**Data for crystals of space group C2: effective electron mass and band gap**

I used GPAW 26.7.0 with LDA to calculate the effective electron mass and band gap of 11 crystals of space group C2. The table collects the results. The crystal structures come from an earlier relaxation with PBE. Unlike the other columns, the mean atomic mass comes from the formula, not from the calculations.

| crystal | electron mass (mₑ) | band gap (eV) | mean atomic mass (u) |
|---|---|---|---|
| Si2GeO6 | 0.533 | 4.43 | 24.98 |
| Zr2GeO6 | 0.665 | 4.27 | 39.01 |
| Hf2GeO6 | 0.695 | 4.10 | 58.40 |
| Li4Al3GaO8 | 0.470 | 4.04 | 19.15 |
| MgSc6HfO12 | 0.722 | 3.72 | 33.23 |
| Li4AlGa3O8 | 0.428 | 3.36 | 24.49 |
| Si3Pb2C5 | 0.313 | 1.61 | 55.87 |
| Na2BiSbO4 | 0.440 | 1.14 | 55.09 |
| ZrSnSe2S2 | 0.663 | 0.90 | 72.00 |
| ZnHg2Te3 | 0.226 | 0.56 | 141.56 |
| K4Na4SiGe3As8 | 0.130 | 0.56 | 54.69 |

Crystals with a larger band gap mostly have a larger effective electron mass as well. I note Si2GeO6 and MgSc6HfO12 as one departure from the rule. The band gap of Si2GeO6 (4.43 eV) is larger than that of MgSc6HfO12 (3.72 eV), and still its effective electron mass, 0.533 mₑ, is smaller than 0.722 mₑ. For the crystals that contain oxygen, 7 in all, the band gap averages 3.58 eV, while the others average 0.91 eV.